Using LAMMPS with MEAM, we computed the elastic constant C12, lattice parameter a and Young's modulus for a set of 6 crystals with the bcc structure, listed in the table that follows.

\begin{tabular}{lrrr}
\hline
crystal & C12 (GPa) & a (Å) & Young's modulus (GPa) \\
\hline
Cr & 115 & 2.881 & 307 \\
Fe & 139 & 2.864 & 222 \\
Co & 175 & 2.808 & 210 \\
V & 122 & 3.000 & 141 \\
Nb & 138 & 3.302 & 90 \\
Mg & 33 & 3.574 & 48 \\
\hline
\end{tabular}

There is a general tendency for a larger lattice parameter a to come with a lower Young's modulus, with some exceptions. Compare Cr with Co: the lattice parameter a is larger for Cr (2.881 Å against 2.808 Å), while the Young's modulus is higher (307 GPa against 210 GPa). Among these crystals, Cr has the highest Young's modulus, at 307 GPa, while Mg has the lowest Young's modulus, at 48 GPa.